Point defects in crystals that contain selenium and their maximum shift of a host atom and defect formation energy

This table collects maximum shift of a host atom and defect formation energy for 11 point defects in crystals that contain selenium, each calculated with PET-OMAD-S in UPET 0.3.1.

```
crystal     crystal structure                                                                         defect  max. shift of a host atom (Å)  defect formation energy (eV)
Zn3Hg2SeS4                R3m                                      S vacancy (site 2 of 4), cell of 29 atoms                          0.598                          1.39
Bi2SeO2                I4/mmm                                               H interstitial, cell of 26 atoms                          0.451                          0.62
NbSe2                       –                                     Nb-on-Se antisite, sheet, cell of 36 atoms                          0.278                          5.61
ZnCu2SiSe4                I-4                                            Cu-on-Si antisite, cell of 32 atoms                          0.087                          1.41
MgSe3N                      –                                     Se-on-Mg antisite, sheet, cell of 30 atoms                          0.128                          2.71
ZrSnSe2S2                 P-4                                     Sn vacancy (next to 4 S), cell of 23 atoms                          1.198                          2.80
Li2Se            antifluorite                                              Se interstitial, cell of 49 atoms                          1.147                          1.78
Li2Cu2TeSe               P4mm                                            Te-on-Se antisite, cell of 24 atoms                          0.263                          0.42
TiWBSe                  P-6m2                                                    W vacancy, cell of 31 atoms                          0.141                          1.41
ZnCdSeS                  Pmm2  Zn-on-Cd antisite, +0.75% biaxial strain in the (100) plane, cell of 32 atoms                          0.159                         −0.22
ZnCd3Se4                P-43m                                              Zn interstitial, cell of 33 atoms                          0.154                          1.80
```

Defect formation energy does not follow maximum shift of a host atom in any clear way here.

The energies assume neutral defects and atoms exchanged with the pure elements.